# Computed density of states near the Fermi level and mean nearest-neighbour distance, films with (100) faces

Calculations with PBE in VASP gave the density of states near the Fermi level and mean nearest-neighbour distance shown below for 15 films with (100) faces.

| crystal | crystal structure | film | DOS within 0.2 eV of the Fermi level (states/eV per atom) | mean nearest-neighbour distance (Å) |
|---|---|---|---|---|
| NbMo2(100) | Fmmm | 4.8 Å | 1.34 | 2.5507 |
| TaAl3(100) | I4/mmm | 7.7 Å | 0.52 | 2.7128 |
| NbMoAs4(100) | C2/m | 4.2 Å | 1.04 | 2.6366 |
| Al2CoCuRu2(100) | Cmmm | 8.2 Å | 1.09 | 2.5255 |
| NbNi3(100) | Pmmn | 8.5 Å | 0.75 | 2.5152 |
| TiWO4(100) | I-4m2 | 7.9 Å | 0.15 | 1.9012 |
| TiPtSiGe(100) | Pmn2_1 | 7.3 Å | 0.74 | 2.4822 |
| Ti2CoNiSi2(100) | Pmn2_1 | 5.5 Å | 1.04 | 2.3765 |
| VO2(100) | P4_2/mnm | 6.9 Å | 0.41 | 1.8417 |
| La2Sb(100) | I4/mmm | 4.7 Å | 1.92 | 3.2252 |
| FeNi3(100) | Pmmn | 8.1 Å | 1.09 | 2.4616 |
| Ti5Al2Cu3(100) | – | 8 Å, Al at the surface | 0.94 | 2.6425 |
| Si3GeC2(100) | I-4m2 | 6.6 Å | 0.20 | 1.9443 |
| Zr2Zn(100) | I4/mmm | 4.9 Å | 1.25 | 2.9340 |
| TiCoNiSi6(100) | I4mm | 7.3 Å | 0.43 | 2.3513 |

Crystals with a larger mean nearest-neighbour distance mostly have a higher density of states near the Fermi level as well. One exception is TaAl3(100) against FeNi3(100): TaAl3(100) has the larger mean nearest-neighbour distance (2.7128 Å against 2.4616 Å), yet its density of states near the Fermi level is lower (0.52 states/eV per atom against 1.09 states/eV per atom). The extremes of density of states near the Fermi level are 1.92 states/eV per atom for La2Sb(100) and 0.15 states/eV per atom for TiWO4(100).